For 8 crystals of two elements, the volume per atom and effective electron mass were calculated with PBE+D3(BJ) using ABINIT. The results are collected in the following table.

```
crystal  structure  volume per atom (Å³)  electron mass (mₑ)
SnC7         P-43m                 8.038               0.496
GeC       P6_3/mmc                17.709               0.489
GeC7         P-43m                 7.117               0.436
SiC7         P-43m                 6.820               0.423
SiC       P6_3/mmc                15.855               0.419
BeS       wurtzite                13.975               0.419
MgO      rock salt                 9.305               0.354
BP        wurtzite                11.430               0.346
```

For the crystals listed, the volume per atom gives no reliable indication of the effective electron mass. Descending one group of the periodic table gives the series SiC7 0.423 mₑ, GeC7 0.436 mₑ, SnC7 0.496 mₑ. The effective electron mass increases steadily along it. The largest effective electron mass in the table belongs to SnC7 (0.496 mₑ), the smallest to BP (0.346 mₑ).